**Comparing volume per atom and net spin moment per atom in crystals that contain gold**

Here we look at 9 crystals that contain gold. For each one, the table gives the volume per atom and net spin moment per atom, calculated with PBE+U using VASP.

| crystal | structure | volume per atom (Å³) | net moment per atom (μB) |
|---|---|---|---|
| V3MnAu4O12 | Cm | 14.0 | 0.250 |
| VAu2O3 | C2/c | 15.8 | 0.057 |
| Tl2CoAuF6 | P-1 | 17.3 | 0.000 |
| EuAu4Si2 | P4_2/mmc | 19.5 | 1.011 |
| Gd2Ga7Au | P4mm | 20.1 | 0.000 |
| Gd3Au5Ru | R-3 | 21.7 | 2.374 |
| EuAu3Ge | P4/nmm | 22.6 | 0.000 |
| Gd2Cd11Au | Pmc2_1 | 23.4 | 0.000 |
| Eu2AuAsP | Cmc2_1 | 26.5 | 2.775 |

Sorting the crystals by volume per atom does not bring any order into the net spin moment per atom. In this table, the two properties are not clearly related.